### Density, minimum direct gap and volume per atom in a set of crystals of space group P4/mmm

Below you'll find density, minimum direct gap and volume per atom of 12 crystals of space group P4/mmm, as calculated with LDA in VASP 6.6.1. Mean atomic masses are taken from the formulas rather than calculated.

| crystal | density (g/cm³) | minimum direct gap (eV) | mean atomic mass (u) | volume per atom (Å³) |
|---|---|---|---|---|
| LaLuAl2O6 | 7.753 | 3.59 | 46.38 | 9.934 |
| La2AlGaO6 | 7.183 | 3.56 | 47.05 | 10.878 |
| CaSn2PbO6 | 7.432 | 2.90 | 58.07 | 12.974 |
| BaCa2Sn3O9 | 6.061 | 2.53 | 47.84 | 13.108 |
| SrCaSn2O6 | 5.949 | 1.92 | 46.11 | 12.872 |
| RbKPb2Cl6 | 3.727 | 1.51 | 75.17 | 33.490 |
| CsPbBr2F | 5.330 | 1.45 | 103.78 | 32.334 |
| ScNbPb2O6 | 8.238 | 1.23 | 64.83 | 13.068 |
| CsPbI2Br | 5.094 | 0.97 | 134.76 | 43.931 |
| InPb2PO6 | 9.036 | 0.85 | 65.62 | 12.059 |
| Li5GaTeN2 | 3.248 | 0.49 | 28.89 | 14.770 |
| Ca2ScBiO6 | 5.317 | 0.32 | 43.01 | 13.431 |

For Li5GaTeN2 the density is 3.248 g/cm³, the lowest in the set, whereas InPb2PO6 reaches 9.036 g/cm³, the highest. Crystals with a larger volume per atom mostly have a lower density, though not in every case. Compare ScNbPb2O6 with La2AlGaO6: ScNbPb2O6 has the larger volume per atom, 13.068 Å³ against 10.878 Å³, while its density of 8.238 g/cm³ is higher than the 7.183 g/cm³ of La2AlGaO6. The reason ScNbPb2O6 is denser than La2AlGaO6 despite its larger volume per atom is the mean atomic mass, 64.83 u for ScNbPb2O6 against 47.05 u for La2AlGaO6. Since density is that mass divided by the volume per atom, this difference outweighs the larger volume. One more exception concerns CsPbI2Br and Li5GaTeN2. The volume per atom is 43.931 Å³ for CsPbI2Br and 14.770 Å³ for Li5GaTeN2, so the volume per atom of CsPbI2Br is larger. Even so, CsPbI2Br ends up with a density of 5.094 g/cm³, which is higher than the 3.248 g/cm³ of Li5GaTeN2. It may look odd that CsPbI2Br is denser than Li5GaTeN2 when its volume per atom is larger. The explanation is the heavier atoms of CsPbI2Br, 134.76 u on average against 28.89 u, and density is just that mass divided by the volume per atom. The 8 crystals that contain oxygen have a mean density of 7.121 g/cm³, the others one of 4.350 g/cm³. Measured volumes are usually a little larger than those from LDA, so the calculated densities are slightly high.